# Calculated minimum optical phonon frequency, elastic constant C12 and elastic constant C44 of crystals of space group P-3m1

The table below contains 7 crystals of space group P-3m1, together with their minimum optical phonon frequency, elastic constant C12 and elastic constant C44 as calculated in UPET 0.3.1 with PET-OMat-S.

```
crystal,min. optical phonon at Γ (cm⁻¹),C12 (GPa),C44 (GPa)
Ta2MoC3,84.10,186.3,214.18
PdPtSn2,90.31,98.3,50.57
BaPb2S3,30.68,26.7,37.28
Fe5NiTe6,41.12,3.1,31.90
Ca3SeS2,104.69,28.2,41.14
Hf3Al2W3C4,45.25,109.2,141.91
MgCd2Se2S,48.01,42.6,32.91
```

The elastic constant C12 ranges from 3.1 GPa for Fe5NiTe6 to 186.3 GPa for Ta2MoC3. As a general tendency, the elastic constant C12 is higher where the elastic constant C44 is higher. An exception is found in BaPb2S3 and MgCd2Se2S: although the elastic constant C44 of BaPb2S3 is higher (37.28 GPa against 32.91 GPa), its elastic constant C12 is lower than that of MgCd2Se2S (26.7 GPa against 42.6 GPa). Averaged over the 3 crystals that contain sulfur, the elastic constant C12 is 32.5 GPa. For the remaining crystals the mean is 99.2 GPa.